# Point defects in crystals that contain titanium, computed density of states near the Fermi level and defect formation energy

Listed here are 8 point defects in crystals that contain titanium together with their density of states near the Fermi level and defect formation energy, each calculated with PBE in Quantum ESPRESSO 7.5.

```
crystal,crystal structure,defect,DOS within 0.4 eV of the Fermi level (states/eV per atom),defect formation energy (eV)
Ti3CN2,P-3m1,"Ti vacancy (next to 6 N), cell of 23 atoms",0.252,4.0
Ti2CN,R-3m,"Ti vacancy (next to 6 C), cell of 31 atoms",0.285,7.6
ScTiN2,Pmmn,"N vacancy (next to 2 Sc and 4 Ti), cell of 31 atoms",0.325,3.1
Ba3Ti2TaO9,P4/mmm,"O vacancy (site 2 of 4), cell of 29 atoms",0.327,5.8
Ti2SnC,P6_3/mmc,"Ti vacancy, cell of 31 atoms",0.407,3.8
TiAl4Cu,I-4m2,"Ti vacancy, cell of 23 atoms",0.409,1.6
TiTaSi2,R-3m,"Ti-on-Ta antisite, cell of 28 atoms",0.545,-0.8
Ti3Pt,Pm-3n,"Pt-on-Ti antisite, cell of 32 atoms",1.089,1.2
```

Of the crystals in the table, the Pt-on-Ti antisite in Ti3Pt has the highest density of states near the Fermi level (1.089 states/eV per atom) and the Ti vacancy in Ti3CN2 the lowest (0.252 states/eV per atom). On the whole, the defect formation energy is lower where the density of states near the Fermi level is higher, though the tendency is not strict. The Ti vacancy in Ti2CN and the Ti vacancy in Ti3CN2 run against this tendency. The Ti vacancy in Ti2CN has the higher density of states near the Fermi level of the two (0.285 states/eV per atom against 0.252 states/eV per atom), yet its defect formation energy is higher (7.6 eV against 4.0 eV). The 3 crystals that contain nitrogen have a mean density of states near the Fermi level of 0.287 states/eV per atom, the remaining ones a mean of 0.555 states/eV per atom.